## Results for crystals of two elements: Young's modulus, mean nearest-neighbour distance and Debye temperature

Calculated Young's modulus, mean nearest-neighbour distance and Debye temperature for 10 crystals of two elements are tabulated here. Method: PET-MAD-S 1.6, program: UPET. Only the mean atomic mass is not computed here. It is derived from the formula.

<table>
<tr><th>crystal</th><th>Young's modulus (GPa)</th><th>mean nearest-neighbour distance (Å)</th><th>mean atomic mass (u)</th><th>elastic Debye temperature (K)</th></tr>
<tr><td>YH2 (fluorite)</td><td>116</td><td>2.26</td><td>30</td><td>482</td></tr>
<tr><td>LuN (rock salt)</td><td>348</td><td>2.36</td><td>94</td><td>493</td></tr>
<tr><td>RhRu3 (P-6m2)</td><td>355</td><td>2.64</td><td>102</td><td>465</td></tr>
<tr><td>AlSb (zinc blende)</td><td>68</td><td>2.68</td><td>74</td><td>270</td></tr>
<tr><td>Al3Te4 (Fd-3m)</td><td>61</td><td>2.72</td><td>84</td><td>236</td></tr>
<tr><td>NbW3 (Fm-3m)</td><td>260</td><td>2.77</td><td>161</td><td>325</td></tr>
<tr><td>Al2Pb (Immm)</td><td>35</td><td>2.88</td><td>87</td><td>166</td></tr>
<tr><td>Ag3Au (Cu3Au type)</td><td>79</td><td>2.92</td><td>130</td><td>198</td></tr>
<tr><td>NaBr (rock salt)</td><td>34</td><td>2.97</td><td>51</td><td>228</td></tr>
<tr><td>YSn3 (Cu3Au type)</td><td>28</td><td>3.32</td><td>111</td><td>134</td></tr>
</table>

The Debye temperature spans 134 K (YSn3) to 493 K (LuN). Where the mean nearest-neighbour distance is larger, the Debye temperature is lower in most cases. NaBr and Al2Pb run against this: NaBr has the larger mean nearest-neighbour distance (2.97 Å against 2.88 Å), yet its Debye temperature is higher, 228 K against 166 K. A similar mean nearest-neighbour distance does not ensure a similar Debye temperature: RhRu3 and AlSb have 2.64 Å and 2.68 Å, yet 465 K and 270 K.